The density, minimum direct gap and volume per atom shown below were computed for 17 crystals of space group I-4m2 using LDA in SIESTA. Note that the mean atomic mass is determined by the composition, not by the calculations.

<table>
<tr><th>crystal</th><th>density (g/cm³)</th><th>minimum direct gap (eV)</th><th>mean atomic mass (u)</th><th>volume per atom (Å³)</th></tr>
<tr><td>Mg5SeS4</td><td>2.4</td><td>3.0</td><td>33</td><td>23.08</td></tr>
<tr><td>MgScS2I</td><td>3.4</td><td>2.0</td><td>52</td><td>25.49</td></tr>
<tr><td>ZrHfO4</td><td>6.7</td><td>4.2</td><td>56</td><td>13.72</td></tr>
<tr><td>Al2CuAsSe2</td><td>4.5</td><td>0.8</td><td>58</td><td>21.51</td></tr>
<tr><td>Al2InSb3</td><td>4.9</td><td>0.9</td><td>89</td><td>30.29</td></tr>
<tr><td>ZnCd2Se3</td><td>5.8</td><td>0.7</td><td>88</td><td>25.05</td></tr>
<tr><td>HfTiO4</td><td>6.5</td><td>2.5</td><td>48</td><td>12.31</td></tr>
<tr><td>YGa2N3</td><td>5.7</td><td>1.8</td><td>45</td><td>13.13</td></tr>
<tr><td>LiBeAgS2</td><td>4.3</td><td>2.4</td><td>38</td><td>14.41</td></tr>
<tr><td>ZnCd2SeS2</td><td>5.1</td><td>1.1</td><td>72</td><td>23.31</td></tr>
<tr><td>MgScSe2I</td><td>4.2</td><td>1.8</td><td>71</td><td>28.03</td></tr>
<tr><td>Si9Ge</td><td>2.7</td><td>0.4</td><td>33</td><td>20.18</td></tr>
<tr><td>Ti2SiGeO8</td><td>4.5</td><td>2.9</td><td>27</td><td>9.87</td></tr>
<tr><td>Si9Sn</td><td>2.9</td><td>0.2</td><td>37</td><td>21.15</td></tr>
<tr><td>AlIn2P3</td><td>4.1</td><td>1.4</td><td>58</td><td>23.36</td></tr>
<tr><td>MgScTe2I</td><td>4.6</td><td>0.8</td><td>90</td><td>32.48</td></tr>
<tr><td>Zn5SeS4</td><td>4.5</td><td>2.0</td><td>53</td><td>19.58</td></tr>
</table>

The largest volume per atom in the table belongs to MgScTe2I (32.48 Å³), and the smallest to Ti2SiGeO8 (9.87 Å³). Crystals with a higher mean atomic mass tend to have a larger volume per atom as well.

Not every pair follows this pattern. Although ZrHfO4 has a higher mean atomic mass than Mg5SeS4, 56 u versus 33 u, its volume per atom of 13.72 Å³ is smaller than that of Mg5SeS4, which is 23.08 Å³. A second exception concerns HfTiO4 and Si9Ge. Although HfTiO4 has the higher mean atomic mass (48 u against 33 u), its volume per atom is smaller than that of Si9Ge (12.31 Å³ against 20.18 Å³). The mean volume per atom is 11.97 Å³ among the 3 crystals that contain oxygen and 22.93 Å³ among the remaining ones.